Values of formation energy and volume per atom for 18 crystals of space group Cmcm follow. They were calculated with PBE in VASP.

| crystal | formation energy (eV/atom) | volume per atom (Å³) |
|---|---|---|
| InCd2P | 0.069 | 26.15 |
| DyZrFeSn4 | -0.350 | 22.89 |
| Dy3Ni2Sn3 | -0.682 | 22.21 |
| AgCl | -0.410 | 21.34 |
| Sm3GaCo3 | -0.272 | 19.82 |
| Er3Cr2Si2Ge | -0.550 | 19.31 |
| CaIrS3 | -0.897 | 18.87 |
| Er2Cr3Pd2 | 0.007 | 18.61 |
| DyGa3Ni | -0.573 | 17.61 |
| NdNi6Sn6 | -0.290 | 17.27 |
| TmGa3Co | -0.473 | 17.22 |
| Tb2Ni5Pb | -0.232 | 17.19 |
| Dy2Mn3Ni | -0.059 | 16.77 |
| Zr2MnSi4 | -0.621 | 16.16 |
| Dy2Ni2P3 | -0.989 | 15.96 |
| WMoO6 | -2.052 | 14.45 |
| V3Ni2Si3 | -0.506 | 12.66 |
| Fe5SiC | -0.161 | 10.38 |

At 0.069 eV/atom, the formation energy of InCd2P is the highest formation energy in the table. At -2.052 eV/atom, that of WMoO6 is the lowest formation energy. These entries show no clear dependence of the formation energy on the volume per atom. Although CaIrS3 and Er2Cr3Pd2 have almost equal volume per atom (18.87 Å³, 18.61 Å³), the formation energy is -0.897 eV/atom for CaIrS3 and 0.007 eV/atom for Er2Cr3Pd2.